Calculated values (SevenNet-l3i5, SevenNet) of the minimum optical phonon frequency, mean nearest-neighbour distance and maximum zone-centre phonon frequency without LO shift are tabulated for 8 crystals of space group C2/m.

| crystal | min. optical phonon at Γ (cm⁻¹) | mean nearest-neighbour distance (Å) | max. phonon at Γ, no LO shift (cm⁻¹) |
|---|---|---|---|
| Sr2RuBiO6 | 73.1 | 2.133 | 622.5 |
| V2PtP2Br2 | 70.5 | 2.416 | 468.1 |
| Ta2NbC3 | 62.9 | 2.236 | 644.6 |
| CaAl2Ga2 | 46.2 | 2.713 | 364.1 |
| HfWMo2N4 | 37.2 | 2.158 | 534.2 |
| TaSbO5 | 25.7 | 1.948 | 939.5 |
| GdAlO3 | -92.3 | 1.990 | 758.2 |
| Ti3VO8 | -98.4 | 1.954 | 753.0 |

Mean nearest-neighbour distance: maximum for CaAl2Ga2 (2.713 Å), minimum for TaSbO5 (1.948 Å). Where the maximum zone-centre phonon frequency without LO shift is higher, the mean nearest-neighbour distance is mostly smaller. Ta2NbC3 and Sr2RuBiO6 run against this. Ta2NbC3 has the higher maximum zone-centre phonon frequency without LO shift (644.6 cm⁻¹ against 622.5 cm⁻¹), but its mean nearest-neighbour distance, 2.236 Å, is larger than the 2.133 Å of Sr2RuBiO6.

In the phonon table, imaginary frequencies are listed as negative values. A negative frequency indicates that the structure is not stable in the form computed. It is not shown by these calculations that all of the crystals can be made. Some exist only on paper.